# The density, density of states near the Fermi level and volume per atom of crystals that contain cobalt

Using OFR2 in VASP, we calculated the density, density of states near the Fermi level and volume per atom of 10 crystals that contain cobalt, and the results are collected in the table below. The mean atomic mass needs no calculation of this kind, as it follows from the formula alone.

```
crystal               mean atomic mass (u)  density (g/cm³)  DOS within 0.2 eV of the Fermi level (states/eV per atom)  volume per atom (Å³)
TiAl5Co (P4/mmm)                        35              3.8                                                       0.38                  14.9
CoNiPtSi6 (P3m1)                        53              6.5                                                       0.18                  13.7
CoNiPdSi6 (P3m1)                        44              5.3                                                       0.19                  13.6
CoNiIrSi6 (P3m1)                        53              6.5                                                       0.24                  13.5
CoNiRuSi6 (P3m1)                        43              5.3                                                       0.34                  13.4
AlCo2Ge2 (P-3m1)                        58              7.3                                                       0.38                  13.2
AlCo2Si2 (P-3m1)                        40              5.6                                                       0.29                  12.0
GaCo (CsCl type)                        64              9.4                                                       0.67                  11.3
CoSi (Pnma)                             44              6.4                                                       0.54                  11.3
Fe2Co5Ni2Si (P4/mmm)                    55              9.1                                                       1.81                  10.0
```

For volume per atom, TiAl5Co sits at the upper end of the table with 14.9 Å³ and Fe2Co5Ni2Si at the lower end with 10.0 Å³. The density of states near the Fermi level and the volume per atom pull in opposite directions for most of these crystals, a higher density of states near the Fermi level generally coming with a smaller volume per atom. One pair that breaks the pattern is TiAl5Co and CoNiIrSi6. Although TiAl5Co has a higher density of states near the Fermi level (0.38 states/eV per atom, compared with 0.24 states/eV per atom for CoNiIrSi6), its volume per atom is larger (14.9 Å³, compared with 13.5 Å³).